All values in the table were calculated with SevenNet-l3i5 in SevenNet 0.13.0 and give the mean nearest-neighbour distance and surface energy of 14 films that contain germanium.

| crystal | crystal structure | film | mean nearest-neighbour distance (Å) | surface energy (J/m²) |
|---|---|---|---|---|
| W3Si4Ge2(110) | C2/m | 7.6 Å | 2.523 | 1.9 |
| Si2GeC(11-20) | R3m | 5.0 Å | 2.011 | 0.8 |
| CoNiSiGe(010) | Pmc2_1 | 11.5 Å | 2.290 | 1.8 |
| CdGeAs2(110) | I-42d | 8.4 Å | 2.496 | 0.4 |
| CdGeP2(110) | I-42d | 6.1 Å | 2.379 | 0.6 |
| NiGe(010) | Pnma | 3.4 Å | 2.352 | 0.8 |
| SrCu2Ge2(100) | I4/mmm | 6.3 Å | 2.597 | 0.8 |
| WSiGe(0001) | P3_212 | 11.1 Å | 2.540 | 1.2 |
| Pt2Ge(10-10) | P-62m | 17.8 Å | 2.519 | 1.0 |
| TiNbSi3Ge(100) | C2 | 4.2 Å | 2.572 | 1.5 |
| Mn3Ge(0001) | P6_3/mmc | 8.2 Å | 2.501 | 1.8 |
| ZrCo6Ge6(10-11) | P6/mmm | 3.8 Å | 2.352 | 1.2 |
| Sc2GeTe3Se(100) | Imm2 | 5.8 Å | 2.683 | 0.1 |
| Ni2SiGe(010) | P2_1/m | 6.7 Å | 2.287 | 1.4 |

The surface energy is highest for W3Si4Ge2(110) (1.9 J/m²) and lowest for Sc2GeTe3Se(100) (0.1 J/m²). The data show no clear connection between the surface energy and the mean nearest-neighbour distance. Crystals that contain silicon (6 in the table) average 1.4 J/m² in surface energy, the others 0.8 J/m².